Calculated lattice parameter a, formation energy, effective electron mass and minimum direct gap of crystals of space group C2/m that contain oxygen

VASP calculations at the rSCAN level were carried out for 6 crystals of space group C2/m that contain oxygen, and the resulting lattice parameter a, formation energy, effective electron mass and minimum direct gap are tabulated below.

| crystal | a (Å) | formation energy (eV/atom) | electron mass (mₑ) | minimum direct gap (eV) |
|---|---|---|---|---|
| Li2AlGaO4 | 9.64 | −2.624 | 0.49 | 5.93 |
| ScInO3 | 11.97 | −2.807 | 0.43 | 3.61 |
| Na2AlGaO4 | 10.69 | −2.469 | 0.37 | 4.98 |
| AlInO3 | 11.17 | −2.503 | 0.29 | 2.87 |
| AlGaAg2O4 | 11.84 | −1.742 | 0.28 | 1.68 |
| GaInO3 | 11.24 | −1.903 | 0.21 | 2.11 |

The lattice parameter a ranges from 9.64 Å for Li2AlGaO4 to 11.97 Å for ScInO3. The lattice parameter a is mostly smaller where the minimum direct gap is larger. This tendency is not followed by ScInO3 and GaInO3. Although ScInO3 has the larger minimum direct gap (3.61 eV against 2.11 eV), its lattice parameter a is larger (11.97 Å against 11.24 Å). For the 3 crystals that contain indium, the lattice parameter a averages 11.46 Å, whereas the remaining crystals average 10.72 Å.